Computed defect formation energy and maximum shift of a host atom for point defects in crystals that contain oxygen

For 19 point defects in crystals that contain oxygen, we calculated the defect formation energy and maximum shift of a host atom with SevenNet-0, using SevenNet 0.13.0. The results are collected in the table below.

| crystal | crystal structure | defect | defect formation energy (eV) | max. shift of a host atom (Å) |
|---|---|---|---|---|
| RbClO3 | R3m | Cl vacancy, cell of 34 atoms | 1.475 | 1.220 |
| RuO2 | P4_2/mnm | F interstitial, cell of 25 atoms | 0.175 | 0.572 |
| Ba2SrTi3O9 | P4mm | Ti vacancy (site 3 of 3), cell of 29 atoms | 13.622 | 0.489 |
| LaYTa2O8 | P2 | Y interstitial, cell of 25 atoms | 3.023 | 0.467 |
| SnO2 | P4_2/mnm | F interstitial, cell of 25 atoms | 0.799 | 0.451 |
| Al2GaInO6 | R3 | O vacancy (3-fold site), cell of 39 atoms | 5.015 | 0.425 |
| HfTi3O8 | Pm | O vacancy (site 6 of 8), cell of 23 atoms | 6.298 | 0.403 |
| LaAlO3 | R-3c | La-on-Al antisite, cell of 40 atoms | 4.433 | 0.397 |
| ZrHfO4 | Pmmn | O vacancy (site 3 of 4), cell of 47 atoms | 5.170 | 0.375 |
| MgZnO2 | P3m1 | Zn vacancy (site 2 of 3), cell of 35 atoms | 5.412 | 0.329 |
| Zr3HfO8 | P-4m2 | O vacancy (site 3 of 4), cell of 47 atoms | 5.484 | 0.286 |
| TiAl3O6 | R3 | Al vacancy (site 3 of 3), cell of 39 atoms | 0.305 | 0.254 |
| NbO | Pm-3m | O vacancy, cell of 23 atoms | 6.012 | 0.245 |
| SrTiO3 | Amm2 | Ti vacancy, cell of 29 atoms | 14.286 | 0.171 |
| HfTiPb2O6 | Pmm2 | Hf-on-Ti antisite, cell of 40 atoms | -1.194 | 0.123 |
| BaSrTi2O6 | I4mm | Ba vacancy, cell of 39 atoms | 7.843 | 0.082 |
| Li3Al2GaO6 | C2/m | Li vacancy (site 1 of 2), cell of 35 atoms | 4.044 | 0.071 |
| TiIrO4 | Cmmm | Ti-on-Ir antisite, cell of 24 atoms | -7.027 | 0.066 |
| Sr2ZrHfO6 | Pmna | Hf-on-Zr antisite, cell of 40 atoms | -0.800 | 0.035 |

In this table, the defect formation energy shows no clear dependence on the maximum shift of a host atom. Of the crystals listed, 4 contain strontium. Their defect formation energy averages 8.738 eV, against 2.628 eV for the remaining ones. The defect formation energy ranges from -7.027 eV for the Ti-on-Ir antisite in TiIrO4 to 14.286 eV for the Ti vacancy in SrTiO3. All defects are neutral, and their energies refer to atoms exchanged with the pure elements.